## Crystals of three elements: calculated Grüneisen parameter, bulk modulus and elastic constant C11

The table lists the Grüneisen parameter, bulk modulus and elastic constant C11 of 8 crystals of three elements, calculated with PET-OMAD-S in UPET.

| crystal | structure | Grüneisen parameter at 300 K | bulk modulus (GPa) | C11 (GPa) |
|---|---|---|---|---|
| Y3GaN4 | P-4m2 | 0.420 | 121 | 183 |
| GaIn2As3 | I-4m2 | 0.877 | 56 | 99 |
| LuCuS2 | P3m1 | 0.880 | 78 | 118 |
| ZrCdO3 | R-3 | 1.367 | 145 | 258 |
| CoAsS | P2_13 | 1.423 | 146 | 324 |
| Ba2SnO4 | I4/mmm | 1.693 | 104 | 187 |
| HfPdSi | half-Heusler | 1.747 | 169 | 220 |
| ScAlN2 | P4/mmm | 2.764 | 207 | 475 |

In terms of Grüneisen parameter, ScAlN2 comes top with 2.764 and Y3GaN4 bottom with 0.420. Where the Grüneisen parameter is larger, the bulk modulus is usually higher too, although the relation is not strict. LuCuS2 does not follow this pattern: its Grüneisen parameter is larger than that of Y3GaN4 (0.880 against 0.420), yet its bulk modulus is lower (78 GPa against 121 GPa). The same departure is seen for Ba2SnO4 relative to ZrCdO3, where Ba2SnO4 has the larger Grüneisen parameter (1.693 against 1.367) and yet a bulk modulus that is lower (104 GPa versus 145 GPa).